## Crystals of space group Cm that contain sulfur compared by effective electron mass, mean nearest-neighbour distance, minimum direct gap and effective hole mass

Here 10 crystals of space group Cm that contain sulfur are set side by side by their effective electron mass, mean nearest-neighbour distance, minimum direct gap and effective hole mass. Every value was computed with r2SCAN+D3(BJ) using VASP 6.6.1.

| crystal | electron mass (mₑ) | mean nearest-neighbour distance (Å) | minimum direct gap (eV) | hole mass (mₑ) |
|---|---|---|---|---|
| Bi3SbTeSe3S2 | 0.24 | 2.83 | 0.525 | 0.299 |
| In4Se3S | 0.13 | 2.60 | 0.930 | 0.257 |
| In3Se2S | 0.14 | 2.59 | 0.974 | 0.274 |
| AlGa2In3Se3S3 | 0.20 | 2.48 | 1.268 | 0.389 |
| W3TeSe2S3 | 0.62 | 2.47 | 1.178 | 0.769 |
| Mo4TeSe4S3 | 0.68 | 2.47 | 1.138 | 0.996 |
| Ga6Te2Se3S | 0.20 | 2.45 | 1.208 | 0.346 |
| Ga8Te2Se3S3 | 0.27 | 2.43 | 1.301 | 0.389 |
| Al8Te2Se3S3 | 0.48 | 2.42 | 1.568 | 0.694 |
| Ga4Se3S | 0.22 | 2.41 | 1.592 | 0.362 |

Of all the crystals listed, Bi3SbTeSe3S2 has the largest mean nearest-neighbour distance, namely 2.83 Å, and Ga4Se3S the smallest, namely 2.41 Å. Broadly speaking, a larger mean nearest-neighbour distance goes hand in hand with a smaller minimum direct gap in this table. The trend does not always hold. AlGa2In3Se3S3 has a larger mean nearest-neighbour distance than W3TeSe2S3 (2.48 Å against 2.47 Å), yet its minimum direct gap is larger: 1.268 eV compared with 1.178 eV.